This table gives the band gap, effective electron mass and effective hole mass of 9 crystals that contain zinc, as obtained from WC calculations carried out in GPAW. We did not relax the structures again. They had already been relaxed with PBE. The column with the mean atomic mass contains no calculated values. These follow from the formula of each crystal.

| crystal | structure | mean atomic mass (u) | band gap (eV) | electron mass (mₑ) | hole mass (mₑ) |
|---|---|---|---|---|---|
| ZnCdTe2 | R3m | 108.25 | 0.506 | 0.05 | 0.131 |
| Zn4Te3Se | P3m1 | 90.41 | 0.482 | 0.07 | 0.180 |
| ZnCd4HgS6 | Cm | 75.66 | 0.651 | 0.08 | 0.221 |
| ZnSe | wurtzite | 72.18 | 1.038 | 0.08 | 0.232 |
| CdZnS2 | P3m1 | 60.48 | 1.143 | 0.13 | 0.359 |
| Mg3Zn2Be3S8 | C2/m | 30.45 | 0.963 | 0.63 | 0.783 |
| ZnPbSeS | P3m1 | 95.90 | 0.735 | 0.74 | 0.786 |
| ZnGeCl6 | R-3 | 43.84 | 1.345 | 0.52 | 0.918 |
| MgZnSiGeO6 | R3 | 28.64 | 3.316 | 0.32 | 2.871 |

The band gap is largest for MgZnSiGeO6 (3.316 eV) and smallest for Zn4Te3Se (0.482 eV). In most cases, a larger band gap goes together with a larger effective hole mass. The trend does not hold for ZnSe and ZnPbSeS. Although ZnSe has the larger band gap of the two (1.038 eV against 0.735 eV), its effective hole mass is smaller than that of ZnPbSeS (0.232 mₑ against 0.786 mₑ).